Using optB88-vdW in VASP, density of states at the Fermi level and Fermi velocity were calculated for 9 crystals of two elements, and the table gives the results. All structures come from an earlier relaxation with PBE, a different method. Unlike the other columns, the mean atomic mass comes from the formula, not from the calculations.

```
crystal  structure  mean atomic mass (u)  DOS at the Fermi level (states/eV per atom)  mean Fermi velocity (×10⁵ m/s)
ZrN        WC type                 52.62                                         0.92                           2.795
MoN        WC type                 54.98                                         0.56                           6.208
FeCo     CsCl type                 57.39                                         0.86                           3.077
CoSn     NiAs type                 88.82                                         0.79                           4.459
CuSn     NiAs type                 91.13                                         0.32                          11.475
HfN        WC type                 96.25                                         0.90                           3.129
RhSn     NiAs type                110.81                                         0.36                           7.969
PtSn     NiAs type                156.90                                         0.39                           9.304
AuSn     NiAs type                157.84                                         0.33                          11.786
```

A tendency is clear: where the density of states at the Fermi level is higher, the Fermi velocity is mostly lower. Compare HfN with FeCo: HfN has the higher density of states at the Fermi level, 0.90 states/eV per atom against 0.86 states/eV per atom, and still its Fermi velocity (3.129 ×10⁵ m/s) is higher than that of FeCo (3.077 ×10⁵ m/s). Taking the 5 crystals that contain tin as one group, their mean Fermi velocity is 8.999 ×10⁵ m/s, against 3.802 ×10⁵ m/s for the rest.